For 9 crystals that contain oxygen, the band gap, effective hole mass and effective electron mass listed in the table are results of calculations carried out with GPAW at the PBEsol+D3(BJ) level. Structural relaxation preceded the calculations and was performed with PBEsol. Unlike the other entries, the mean atomic mass is taken from the formula rather than from the calculations.

| crystal | structure | band gap (eV) | mean atomic mass (u) | hole mass (mₑ) | electron mass (mₑ) |
|---|---|---|---|---|---|
| Si2CO6 | C2 | 6.187 | 18.24 | 2.7 | 0.530 |
| KClO3 | P2_1/m | 5.397 | 24.51 | 6.0 | 1.985 |
| CdCO3 | R-3c | 2.757 | 34.48 | 1.6 | 0.579 |
| Ge2N2O | Imm2 | 2.711 | 37.85 | 1.3 | 0.333 |
| AlGa2InO6 | R3 | 2.659 | 37.72 | 1.6 | 0.248 |
| AlBiO3 | R3m | 2.475 | 56.79 | 1.4 | 0.298 |
| RbNaLi2O2 | Pmn2_1 | 1.635 | 25.72 | 1.8 | 0.453 |
| SiGeSn2O8 | Cmm2 | 1.441 | 38.84 | 1.5 | 0.231 |
| IClO | R-3 | 1.022 | 59.45 | 1.2 | 0.666 |

At one end of the range of band gaps stands Si2CO6 with 6.187 eV, at the other IClO with 1.022 eV. The data suggest that the mean atomic mass is generally lower in crystals whose band gap is larger. One departure from the trend concerns Ge2N2O and RbNaLi2O2. Although the band gap of Ge2N2O is larger, at 2.711 eV compared with 1.635 eV, its mean atomic mass is higher, 37.85 u against 25.72 u. Calculations with PBEsol+D3(BJ) usually underestimate band gaps relative to measurement.